Below are density of states near the Fermi level, volume per atom and density for 8 crystals of space group Pm. The values come from PW91 calculations run in SIESTA. Mean atomic masses come from the formulas, not from the calculations.

| crystal | DOS within 0.2 eV of the Fermi level (states/eV per atom) | volume per atom (Å³) | mean atomic mass (u) | density (g/cm³) |
|---|---|---|---|---|
| ZrCoNi2Si4 | 0.486 | 13.585 | 47 | 5.80 |
| Ni4Si3Ge | 0.310 | 12.714 | 49 | 6.39 |
| Co2Ni2Si3Ge | 0.369 | 12.481 | 49 | 6.52 |
| HfTi3Si4 | 0.305 | 15.649 | 54 | 5.76 |
| CoNi2PtSi4 | 0.281 | 13.036 | 60 | 7.70 |
| Ni2Pd2Si3Ge | 0.320 | 14.219 | 61 | 7.11 |
| NiPt3Si3Ge | 0.296 | 15.228 | 100 | 10.92 |
| Nb2PtIrMo4 | 1.165 | 16.254 | 120 | 12.22 |

12.22 g/cm³ for Nb2PtIrMo4 is the highest density listed. The lowest is 5.76 g/cm³, for HfTi3Si4. The table shows a tendency: a higher density goes mostly with a higher mean atomic mass. The tendency does not always hold. For Ni4Si3Ge, the density is higher than for HfTi3Si4 (6.39 g/cm³ against 5.76 g/cm³), and still its mean atomic mass is lower (49 u against 54 u). The heavier atoms of HfTi3Si4 would raise its density, but they take up more room: 15.649 Å³ per atom, versus 12.714 Å³ for Ni4Si3Ge. Since density is mean atomic mass over volume per atom, this is what makes HfTi3Si4 the less dense crystal. Averaged over the 3 crystals that contain platinum, the density comes to 10.28 g/cm³. Over the others it comes to 6.32 g/cm³. Compared with measurement, PW91 mostly gives slightly larger volumes and thus slightly lower densities.